### Electron affinity, minimum direct gap and ionisation energy of single layers

For 13 single layers I computed the electron affinity, minimum direct gap and ionisation energy using LDA as implemented in CP2K. The values are collected below. The crystal structures were relaxed beforehand with PBE+D3(BJ), not with the method used here.

| crystal | electron affinity (eV) | minimum direct gap (eV) | ionisation energy (eV) |
|---|---|---|---|
| SnS2 | 5.51 | 1.738 | 6.9 |
| SnO | 2.74 | 3.180 | 5.7 |
| AgSO3F | 4.93 | 2.134 | 7.1 |
| NaGeI3 | 3.47 | 2.838 | 6.2 |
| GaS | 4.14 | 2.279 | 6.3 |
| Ga3SeS2 | 4.15 | 2.088 | 6.1 |
| Ga2In2TeS3 | 4.59 | 1.003 | 5.6 |
| Bi3SbTe6 | 4.56 | 1.117 | 5.4 |
| Sb4Te3S3 | 4.74 | 0.768 | 5.3 |
| P | 4.56 | 0.681 | 5.2 |
| Bi4Sb2Te9 | 4.55 | 1.094 | 5.3 |
| BiSb3Te6 | 4.48 | 0.906 | 5.3 |
| CaMg2I6 | 3.29 | 3.656 | 6.8 |

AgSO3F has the highest ionisation energy in the table, 7.1 eV, and P the lowest, 5.2 eV. Where the ionisation energy is higher, the minimum direct gap tends to be larger too, with some exceptions. SnS2 does not fit this: its ionisation energy is higher than that of SnO (6.9 eV against 5.7 eV), yet its minimum direct gap is smaller (1.738 eV against 3.180 eV). Averaged over the 5 crystals that contain tellurium, the ionisation energy is 5.4 eV. For the rest it is 6.3 eV.